### Comparing density and volume per atom across crystals that contain silicon

In this section we compare 10 crystals that contain silicon. With PET-OMat-S in UPET, we calculate their density and volume per atom, which the table lists. The column for mean atomic mass needs no calculation, since the formula alone determines it.

| crystal | structure | density (g/cm³) | volume per atom (Å³) | mean atomic mass (u) |
|---|---|---|---|---|
| MgSiO3 | Pnma | 3.97 | 8.39 | 20.08 |
| Si7C3 | Imm2 | 2.67 | 14.47 | 23.26 |
| Si7SnC8 | Cm | 3.83 | 11.16 | 25.71 |
| Si9C | Imm2 | 2.44 | 18.00 | 26.48 |
| CaSi2 | CdI2 type | 2.49 | 21.42 | 32.08 |
| FeNiSi2 | Pmn2_1 | 5.97 | 11.87 | 42.68 |
| HfTi3Si4 | Pm | 5.80 | 15.55 | 54.30 |
| HfVSi2 | Pmmm | 7.72 | 15.36 | 71.40 |
| CoPd4PtSi3 | Pm | 10.03 | 14.05 | 84.88 |
| ZrHf3Si4 | Pmmm | 8.57 | 17.89 | 92.38 |

As a rule, the table shows a higher density for crystals whose mean atomic mass is higher. Si9C does not follow this trend. Its mean atomic mass is higher than that of MgSiO3 (26.48 u against 20.08 u), but its density is lower (2.44 g/cm³ against 3.97 g/cm³). In Si9C the atoms are heavier than in MgSiO3, but they also have more room, at 18.00 Å³ per atom against 8.39 Å³. Density is mean atomic mass divided by volume per atom, so the larger volume makes Si9C the less dense of the two. At 10.03 g/cm³, the density of CoPd4PtSi3 is the highest density in the table. The lowest density belongs to Si9C, with 2.44 g/cm³.